We calculated change in volume per atom and distance to the site's neighbours for 11 antimony-doped crystals. The method was PBE. The program was GPAW. The results are listed below.

| crystal | crystal structure | defect | change in volume (%) | mean distance to neighbours (Å) |
|---|---|---|---|---|
| Ge | P6_3/mmc | Sb-doped, cell of 32 atoms | 2.173 | 2.6783 |
| Cd5Te3Se2 | R3m | Sb-doped, cell of 30 atoms | -0.145 | 2.7812 |
| Sc2MnSe4 | I4_1/amd | Sb-doped, cell of 28 atoms | 2.585 | 2.7343 |
| GeTe | R3m | Sb-doped, cell of 32 atoms | -1.192 | 2.8072 |
| Si4SnC5 | R3m | Sb-doped, cell of 30 atoms | 3.221 | 2.1809 |
| S | P3_121 | Sb-doped, cell of 27 atoms | 3.856 | 2.4615 |
| SiC | P6_3mc | Sb-doped, cell of 32 atoms | 2.929 | 2.0748 |
| CoSi | P2_13 | Sb-doped, cell of 32 atoms | 2.838 | 2.6489 |
| TaCu3S4 | P-43m | Sb-doped, cell of 32 atoms | 1.419 | 2.6466 |
| Si3Ge | R3m | Sb-doped, +4.5% biaxial strain in the (0001) plane, cell of 28 atoms | 0.299 | 2.6722 |
| Si7Ge9 | P3m1 | Sb-doped, cell of 48 atoms | 1.605 | 2.6455 |

Where the distance to the site's neighbours is larger, the change in volume per atom is usually smaller. Sb-doped Sc2MnSe4 and Sb-doped TaCu3S4 run against this tendency. The distance to the site's neighbours of Sb-doped Sc2MnSe4 is larger, at 2.7343 Å against 2.6466 Å. Yet its change in volume per atom is larger, at 2.585 % against 1.419 %. The change in volume per atom ranges from -1.192 % for Sb-doped GeTe to 3.856 % for Sb-doped S.